The table below collects the calculated minimum direct gap and interlayer binding energy of 9 sheets that contain selenium, obtained with LDA in CP2K.

| crystal | form | minimum direct gap (eV) | binding energy of the two layers (J/m²) |
|---|---|---|---|
| Ga2SeS | parallel, Se over S | 1.89 | 0.0764 |
| MoSe2 | parallel, Se over Se | 1.61 | 0.1087 |
| In2SeS | turned 180°, S over Se | 1.31 | 0.0772 |
| InSe | turned 180°, Se over In | 1.12 | 0.1592 |
| GaInSe2 | turned 180°, Se over a hollow | 1.04 | 0.1566 |
| GaSbSe2S | parallel, Se over Se | 0.94 | 0.2378 |
| MoTeSe | turned 180°, Te over Mo | 0.83 | 0.2630 |
| Bi2Se3 | parallel, Se over Se | 0.67 | 0.1109 |
| BiSbTeSe2 | parallel, Se over Bi | 0.64 | 0.2141 |

A higher interlayer binding energy is, for the most part, accompanied by a smaller minimum direct gap. For InSe, the interlayer binding energy of 0.1592 J/m² exceeds the 0.1109 J/m² of Bi2Se3, yet its minimum direct gap is larger, 1.12 eV against 0.67 eV, contrary to the trend.

Another counterexample involves MoTeSe and BiSbTeSe2. The interlayer binding energy of MoTeSe is higher, at 0.2630 J/m² against 0.2141 J/m² for BiSbTeSe2, whereas its minimum direct gap, 0.83 eV, is larger than that of BiSbTeSe2, 0.64 eV. On average, the minimum direct gap is 1.38 eV for the 3 crystals that contain sulfur, against 0.99 eV for the rest. Similar in interlayer binding energy (0.0764 J/m² and 0.0772 J/m²), the crystals Ga2SeS and In2SeS nonetheless differ markedly in minimum direct gap, at 1.89 eV and 1.31 eV. Of the crystals listed, Ga2SeS has the largest minimum direct gap, 1.89 eV, and BiSbTeSe2 the smallest, 0.64 eV.